# Mean nearest-neighbour distance, density, shear modulus and bulk modulus across crystals that contain scandium

Listed here are 12 crystals that contain scandium, each with its mean nearest-neighbour distance, density, shear modulus and bulk modulus as calculated in SevenNet at the SevenNet-0 level.

| crystal | structure | mean nearest-neighbour distance (Å) | density (g/cm³) | shear modulus (GPa) | bulk modulus (GPa) |
|---|---|---|---|---|---|
| ScAl3N4 | Pm-3m | 2.10 | 4.06 | 167.2 | 300.5 |
| LuScTa2O8 | Imm2 | 2.01 | 7.82 | 78.0 | 183.7 |
| YScAl2In2N6 | P3m1 | 2.23 | 5.97 | 68.0 | 182.1 |
| ScAlIn2O6 | P-6m2 | 2.02 | 5.37 | 62.9 | 169.2 |
| Sc2TaNbO8 | P2 | 1.97 | 5.65 | 60.7 | 165.0 |
| YSc3In4O12 | R3 | 2.12 | 5.58 | 57.4 | 153.2 |
| ScGaIn4N6 | P3m1 | 2.10 | 6.03 | 48.4 | 124.0 |
| ScAl2 | cubic Laves | 2.84 | 3.01 | 32.2 | 90.3 |
| Sc2TaNbAgAu | Cm | 2.94 | 9.45 | 30.2 | 110.8 |
| Sc2InBN4 | Cm | 1.78 | 3.90 | 26.6 | 72.0 |
| LaScAl4 | Pmma | 2.88 | 3.95 | 24.5 | 76.7 |
| Sc2BiSbTe4Se2 | Pm | 2.83 | 5.39 | 7.0 | 14.1 |

Sorting the table by shear modulus shows the bulk modulus mostly rising with it, so crystals with a higher shear modulus usually have a higher bulk modulus. ScAl2 and Sc2TaNbAgAu break the pattern: ScAl2 has the higher shear modulus of the two (32.2 GPa versus 30.2 GPa), and still its bulk modulus (90.3 GPa) is lower than that of Sc2TaNbAgAu (110.8 GPa). ScAl3N4 shows the highest shear modulus in this set, 167.2 GPa, and Sc2BiSbTe4Se2 the lowest, 7.0 GPa.